Using VASP, the energy above the bulk and density of states near the Fermi level of 6 sheets that contain tellurium were calculated with LDA. The results are tabulated below.

| crystal | form | energy above the bulk (J/m²) | DOS within 0.2 eV of the Fermi level (states/eV per atom) |
|---|---|---|---|
| Ge2P2Te | single layer | 0.506 | 0.354 |
| CdSiTe2Se | single layer | 0.204 | 0.341 |
| HfTe2 | 4 layers | 0.330 | 0.306 |
| ZrTeSe | 3 layers | 0.274 | 0.270 |
| HfTeS | 3 layers | 0.218 | 0.264 |
| GePbTeC | 2 layers | 0.416 | 0.240 |

At the top of the range in density of states near the Fermi level stands Ge2P2Te with 0.354 states/eV per atom. At the bottom stands GePbTeC with 0.240 states/eV per atom. In these data, the energy above the bulk gives no clear indication of the density of states near the Fermi level.